Table of maximum atomic spin moment, density and degree of spin polarisation near the Fermi level, calculated with PBEsol in VASP, covering 10 crystals that contain copper.

| crystal | structure | max. spin moment of an atom (μB) | density (g/cm³) | degree of spin polarisation (%) |
|---|---|---|---|---|
| Co3Ni3Cu2 | Pmm2 | 1.6 | 9.381 | 68.0 |
| Co3Cu | P4/mmm | 1.6 | 9.396 | 71.5 |
| Co3Cu | P-6m2 | 1.5 | 9.433 | 65.0 |
| Al2Co2CuPt | P-4m2 | 1.4 | 7.880 | 65.4 |
| NaVCuN2 | P-4m2 | 0.8 | 4.155 | 22.5 |
| Cu2SiO4 | I-42m | 0.6 | 4.581 | 1.4 |
| NiCu | P3m1 | 0.4 | 9.374 | 61.2 |
| NiCu | P4/nmm | 0.3 | 9.382 | 52.8 |
| ZnCu2SiO4 | P-3m1 | 0.1 | 5.545 | 18.8 |
| MgCu3O4 | P3m1 | 0.1 | 5.115 | 3.4 |

Most crystals with a higher degree of spin polarisation near the Fermi level have a larger maximum atomic spin moment too, but the trend is not strict. Against the trend, NiCu (P3m1) has a maximum atomic spin moment of 0.4 μB, smaller than the 0.8 μB of NaVCuN2, even though its degree of spin polarisation near the Fermi level of 61.2 % is higher than the 22.5 % of NaVCuN2. The 4 crystals that contain cobalt have a mean maximum atomic spin moment of 1.5 μB, the others one of 0.4 μB. These calculations do not show whether all of these crystals can be made. Some exist only on paper.